The band gaps shown for these 7 crystals of two elements come from SG4 calculations run in VASP. The geometries used here had been relaxed with HSE06. The mean atomic mass is derived from the formula alone.

```
crystal   structure  mean atomic mass (u)  band gap (eV)
TeO2     P2_12_12_1                 53.20           3.04
MgS            P3m1                 28.18           3.29
ZnS            P3m1                 48.72           1.98
ZnS          P6_3mc                 48.72           1.99
MgS          P6_3mc                 28.18           3.29
CdS          P6_3mc                 72.23           1.04
CdS            P3m1                 72.23           1.05
```

As a rule, the mean atomic mass is lower where the band gap is larger, with some exceptions. TeO2 runs against this: its band gap is larger than that of ZnS (P3m1) (3.04 eV against 1.98 eV), yet its mean atomic mass is higher (53.20 u against 48.72 u).